## The formation energy and mean nearest-neighbour distance of crystals that contain oxygen

For a first look at crystals that contain oxygen, the table shows the formation energy and mean nearest-neighbour distance of 15 of them, as calculated with PBE in Quantum ESPRESSO. You do not need a calculation for the mean atomic mass: it comes straight from the formula.

| crystal | structure | formation energy (eV/atom) | mean atomic mass (u) | mean nearest-neighbour distance (Å) |
|---|---|---|---|---|
| La2YScO6 | R3 | -3.47 | 50.8 | 2.200 |
| La3ScO6 | R3 | -3.38 | 55.8 | 2.232 |
| La4HfTi3O14 | R-3m | -3.36 | 50.1 | 2.086 |
| Ba7CaZr8O24 | Pm-3m | -3.27 | 52.9 | 2.280 |
| Li2TaOF5 | P3_1 | -3.11 | 34.0 | 1.927 |
| Hf3SiGe2O12 | P2 | -2.64 | 50.0 | 1.775 |
| BaCaO2 | P4/mmm | -2.54 | 52.4 | 2.638 |
| ZrHfPb2O6 | Cm | -2.48 | 78.0 | 2.122 |
| Y2AlBiO6 | Fm-3m | -2.13 | 51.0 | 2.096 |
| ZnBeO2 | I-42d | -2.03 | 26.6 | 1.754 |
| ZrTiGe2O6 | Fm-3m | -1.99 | 38.0 | 2.129 |
| Li2CuW2O8 | P-1 | -1.94 | 44.1 | 1.885 |
| Sr2CdGeO5 | Pmm2 | -1.86 | 48.9 | 2.086 |
| Li3CuO3 | P4_2/mnm | -1.50 | 18.9 | 1.882 |
| Si3GeN4O2 | P1 | -1.35 | 24.5 | 1.692 |

Of all the crystals in the table, BaCaO2 has the largest mean nearest-neighbour distance, 2.638 Å, and Si3GeN4O2 has the smallest, 1.692 Å. As a general tendency, the mean nearest-neighbour distance is larger where the mean atomic mass is higher. La4HfTi3O14 and ZrTiGe2O6 go against this. With 50.1 u, La4HfTi3O14 has the higher mean atomic mass (for ZrTiGe2O6 it is 38.0 u), but the mean nearest-neighbour distance of La4HfTi3O14, 2.086 Å, is smaller than that of ZrTiGe2O6, 2.129 Å.